### Calculated surface energy and electron affinity of films that contain zinc

This section collects the surface energy and electron affinity of 10 films that contain zinc. Every value was obtained from r2SCAN calculations carried out in the unnamed code.

<table>
<tr><th>crystal</th><th>crystal structure</th><th>film</th><th>surface energy (J/m²)</th><th>electron affinity (eV)</th></tr>
<tr><td>ZnO(10-10)</td><td>wurtzite</td><td>8.5 Å</td><td>1.1</td><td>4.470</td></tr>
<tr><td>MgZn2N2(10-11)</td><td>P-3m1</td><td>5.1 Å</td><td>1.1</td><td>3.257</td></tr>
<tr><td>ZnAl4As4Se(11-20)</td><td>R3m</td><td>8.0 Å</td><td>0.8</td><td>4.025</td></tr>
<tr><td>ZnInAsTe(11-20)</td><td>R3m</td><td>10.7 Å</td><td>0.5</td><td>4.116</td></tr>
<tr><td>ZnCdSeS(11-20)</td><td>R3m</td><td>6.0 Å</td><td>0.4</td><td>3.826</td></tr>
<tr><td>Zn3Hg2SeS4(11-20)</td><td>R3m</td><td>5.9 Å</td><td>0.3</td><td>4.095</td></tr>
<tr><td>ZnSe(11-20)</td><td>wurtzite</td><td>4.0 Å</td><td>0.3</td><td>3.029</td></tr>
<tr><td>ZnCd4Te4Se(100)</td><td>I-4m2</td><td>9.0 Å</td><td>0.3</td><td>3.792</td></tr>
<tr><td>ZnHgSe2(100)</td><td>Pna2_1</td><td>14.3 Å</td><td>0.3</td><td>4.680</td></tr>
<tr><td>HgZnTe2(11-20)</td><td>R3m</td><td>6.7 Å</td><td>0.2</td><td>3.904</td></tr>
</table>

Neither a rising nor a falling tendency of the surface energy with the electron affinity can be made out in these data.